The density of states near the Fermi level, density and volume per atom shown below were computed for 13 crystals that contain tantalum using AM05 in Quantum ESPRESSO. The column for mean atomic mass is derived from the chemical formula rather than from the calculations.

| crystal | structure | DOS within 0.2 eV of the Fermi level (states/eV per atom) | density (g/cm³) | mean atomic mass (u) | volume per atom (Å³) |
|---|---|---|---|---|---|
| Ta4N | Pm-3m | 0.67 | 16.0 | 147.56 | 15.32 |
| TaN | rock salt | 0.41 | 15.5 | 97.48 | 10.45 |
| HfTa2 | cubic Laves | 2.11 | 15.5 | 180.13 | 19.35 |
| TaN | P6_3/mmc | 0.22 | 15.3 | 97.48 | 10.60 |
| TaC | rock salt | 0.31 | 14.7 | 96.48 | 10.92 |
| TaNbRu2 | P4/mmm | 0.85 | 12.8 | 119.00 | 15.49 |
| TaMoCN | P3m1 | 0.26 | 12.0 | 75.73 | 10.46 |
| TaMoCO | P3m1 | 0.51 | 11.9 | 76.23 | 10.68 |
| TaNbC | P3m1 | 0.31 | 11.6 | 95.29 | 13.68 |
| TiTaN2 | P-3m1 | 0.54 | 10.5 | 64.21 | 10.11 |
| TaNb3N4 | P-6m2 | 0.19 | 10.3 | 64.46 | 10.41 |
| TaBe2 | cubic Laves | 0.65 | 9.7 | 66.32 | 11.34 |
| BaTaO3 | cubic perovskite | 0.23 | 9.0 | 73.26 | 13.50 |

- A larger volume per atom generally goes along with a higher mean atomic mass in this set.
- An example of an exception is provided by BaTaO3 and TaN (rock salt). The volume per atom is larger for BaTaO3 (13.50 Å³) than for TaN (rock salt) (10.45 Å³), but the mean atomic mass is lower for BaTaO3, at 73.26 u against 97.48 u.
- Of all entries, HfTa2 shows the largest volume per atom and TiTaN2 the smallest.